**Table of density and lattice parameter a for crystals of space group P6/mmm that contain silver**

Here I have collected density and lattice parameter a for 7 crystals of space group P6/mmm that contain silver. All values were calculated with PBEsol, using Quantum ESPRESSO 7.5.

| crystal | density (g/cm³) | a (Å) |
|---|---|---|
| CaAg3Pt2 | 11.0 | 5.38 |
| SrAg5 | 8.3 | 5.64 |
| CaAg5 | 8.0 | 5.51 |
| LaAg3Si2 | 7.5 | 5.72 |
| YAg3Si2 | 7.1 | 5.55 |
| LaAl3Ag2 | 6.2 | 5.56 |
| Li2Ag | 4.3 | 4.43 |

In this table I see no clear relation between density and lattice parameter a.